Values of Debye temperature, shear modulus, bulk modulus and volume per atom for 14 crystals of space group Pm-3m that contain oxygen. They were calculated in UPET 0.3.1 with PET-OMAD-S.

```
crystal  elastic Debye temperature (K)  shear modulus (GPa)  bulk modulus (GPa)  volume per atom (Å³)
Mg3ZnO4                            789                113.5               172.7                   9.5
Ca3ZnO4                            610                 75.9               119.8                  12.6
Ca4SO3                             586                 62.7                86.2                  16.1
MgZn3O4                            586                 86.3               173.5                   9.6
SrCa3O4                            578                 71.3               105.1                  14.4
Ca4SeO3                            521                 58.1                80.8                  17.1
Ca4S3O                             490                 45.8                66.7                  20.5
Zn3CdO4                            450                 63.8               172.5                  10.7
Na8SO3                             425                 23.8                41.4                  16.3
BaSr3O4                            386                 50.2                84.5                  18.0
Na8SeO3                            375                 21.5                37.5                  17.0
Sr3SnO                             296                 35.9                47.9                  26.4
Na8Se3O                            263                 13.4                26.8                  22.8
Ba4S3O                             258                 26.8                48.6                  29.7
```

There is a tendency here. Crystals with a larger volume per atom usually have a lower Debye temperature. An example that breaks the trend is Ca4SO3, whose volume per atom of 16.1 Å³ is larger than the 10.7 Å³ of Zn3CdO4, but whose Debye temperature of 586 K is higher than the 450 K of Zn3CdO4. Ca4S3O and Na8SeO3 do not follow the trend either. The volume per atom of Ca4S3O (20.5 Å³) is larger than that of Na8SeO3 (17.0 Å³), but the Debye temperature of Ca4S3O (490 K) is higher than the Debye temperature of Na8SeO3 (375 K). Mean volume per atom: 10.6 Å³ for the 4 crystals that contain zinc, 19.8 Å³ for the rest.